The values below are calculated with PBE in VASP 6.6.1 and cover the bulk modulus and mean nearest-neighbour distance of 8 crystals of space group P2_1 that contain silicon.

| crystal | bulk modulus (GPa) | mean nearest-neighbour distance (Å) |
|---|---|---|
| TiSiN2O | 107.6 | 1.7223 |
| HfSiN2O | 93.9 | 1.7508 |
| ZrSiN2O | 85.6 | 1.7562 |
| FeNiSi2 | 207.8 | 2.3124 |
| CoIrSi2 | 237.4 | 2.3734 |
| NiRuSi2 | 210.2 | 2.3865 |
| NiRuSiGe | 176.6 | 2.4193 |
| Ir2SiGe | 224.7 | 2.5143 |

- In most cases, the crystal with the larger mean nearest-neighbour distance also has the higher bulk modulus.
- ZrSiN2O departs from this trend: its mean nearest-neighbour distance is larger than that of TiSiN2O (1.7562 Å against 1.7223 Å), yet its bulk modulus is lower (85.6 GPa against 107.6 GPa).
- NiRuSiGe and CoIrSi2 form a further counterexample. Although NiRuSiGe has the larger mean nearest-neighbour distance (2.4193 Å versus 2.3734 Å), it has a lower bulk modulus, with 176.6 GPa against 237.4 GPa for CoIrSi2.